We calculate the volume per atom and lattice parameter c of 8 crystals of the CdI2 type with r2SCAN+D3(BJ), using VASP, and collect the values in the table below.

```
crystal	volume per atom (Å³)	c (Å)
PbI2	42.9	7.0846
BaI2	51.8	6.8404
VTe2	25.6	6.4920
GeSe2	22.8	6.1310
TaS2	19.3	5.9164
NaGe2	22.8	4.9411
NiSe2	17.8	4.9126
PdO2	11.2	4.1641
```

Where the lattice parameter c is larger, the volume per atom is mostly larger too. PbI2 departs from this tendency: its lattice parameter c is larger than that of BaI2 (7.0846 Å against 6.8404 Å), yet its volume per atom is smaller (42.9 Å³ against 51.8 Å³). Of all entries, BaI2 reaches the largest volume per atom (51.8 Å³), while PdO2 shows the smallest (11.2 Å³).